The table below lists the maximum shift of a host atom and outward shift of the neighbours of 17 point defects in crystals that contain carbon, calculated with PBE in VASP.

| crystal | crystal structure | defect | max. shift of a host atom (Å) | mean outward shift of neighbours (Å) |
|---|---|---|---|---|
| Si3Ge2SnC2 | P3m1 | Ge vacancy (3-fold site), cell of 31 atoms | 0.585 | -0.6 |
| Sc2SeC | R3m | Sc vacancy (7-fold site), cell of 27 atoms | 0.495 | 0.5 |
| Si2GeC | R3m | Ge-on-C antisite, cell of 28 atoms | 0.426 | 0.3 |
| GeSn2C | P-4m2 | C-on-Ge antisite, cell of 32 atoms | 0.319 | -0.3 |
| TaC | P6_3mc | C vacancy (site 1 of 2), cell of 31 atoms | 0.231 | -0.2 |
| Si4SnC5 | Imm2 | C vacancy (next to 2 Si and 2 Sn), cell of 29 atoms | 0.207 | 0.0 |
| Nb5CN4 | I4/m | Nb vacancy (next to 1 C and 5 N), cell of 29 atoms | 0.169 | 0.0 |
| SiSnC2 | P3m1 | Sn vacancy (site 1 of 2), cell of 31 atoms | 0.164 | 0.1 |
| Sc3AlC | Pm-3m | C-on-Al antisite, cell of 40 atoms | 0.117 | 0.0 |
| ZrTa2C3 | Pmmn | Ta vacancy (site 1 of 2), cell of 23 atoms | 0.105 | 0.1 |
| HfC | P6_3/mmc | C vacancy, cell of 31 atoms | 0.096 | 0.0 |
| Ti3CN2 | P-3m1 | Ti vacancy (next to 3 C and 3 N), cell of 23 atoms | 0.096 | 0.1 |
| Ta2NbC3 | I4/mmm | C vacancy (next to 1 Nb and 5 Ta), cell of 29 atoms | 0.090 | 0.1 |
| Ti4CN3 | Cmmm | N vacancy (site 1 of 2), cell of 31 atoms | 0.078 | 0.1 |
| Hf3CN2 | P-3m1 | C vacancy, cell of 23 atoms | 0.056 | 0.1 |
| Ta2VC3 | P-3m1 | Ta-on-V antisite, cell of 24 atoms | 0.042 | 0.0 |
| Nb2GaC | P6_3/mmc | C vacancy, cell of 31 atoms | 0.031 | 0.0 |

Of all crystals in the table, the Ge vacancy in Si3Ge2SnC2 has the largest maximum shift of a host atom (0.585 Å), and the C vacancy in Nb2GaC has the smallest maximum shift of a host atom (0.031 Å). The outward shift of the neighbours and the maximum shift of a host atom vary here without any evident relation to each other.